## Computed effective electron mass, density, formation energy and mean nearest-neighbour distance of crystals that contain boron

Below you will find effective electron mass, density, formation energy and mean nearest-neighbour distance of 11 crystals that contain boron. The numbers come from r2SCAN+rVV10 calculations run in VASP.

\begin{tabular}{lrrrrr}
\hline
crystal & structure & electron mass (mₑ) & density (g/cm³) & formation energy (eV/atom) & mean nearest-neighbour distance (Å) \\
\hline
Sc2PbB2O7 & R32 & 0.97 & 3.6 & -2.827 & 1.60 \\
RbMgBO3 & P6\_3/mmc & 0.41 & 4.1 & -2.560 & 1.74 \\
MgAgBO3 & P6\_3/mmc & 0.36 & 5.1 & -2.167 & 1.69 \\
AlBN2 & Aem2 & 0.52 & 2.7 & -1.191 & 1.55 \\
ScBN2 & Pmm2 & 0.52 & 3.4 & -0.924 & 1.61 \\
B6AsN5 & R32 & 0.67 & 2.8 & -0.788 & 1.51 \\
GaBN2 & Aem2 & 0.51 & 4.2 & -0.773 & 1.55 \\
GaBN2 & C2/m & 0.46 & 4.0 & -0.592 & 1.54 \\
InBN2 & Aem2 & 0.47 & 5.7 & -0.467 & 1.61 \\
B3SbN2 & R32 & 0.89 & 3.5 & -0.409 & 1.59 \\
In5BN6 & R3 & 0.06 & 6.9 & -0.169 & 1.91 \\
\hline
\end{tabular}

The highest density in the table belongs to In5BN6, at 6.9 g/cm³, and the lowest to AlBN2, at 2.7 g/cm³. In most cases a higher density goes along with a smaller effective electron mass.

Compare Sc2PbB2O7 with AlBN2: Sc2PbB2O7 has the higher density, 3.6 g/cm³ against 2.7 g/cm³, and still its effective electron mass is larger, 0.97 mₑ against 0.52 mₑ. The series AlBN2 2.7 g/cm³, GaBN2 (Aem2) 4.2 g/cm³, InBN2 5.7 g/cm³ swaps one element for the next one down its group, and the density goes up each time.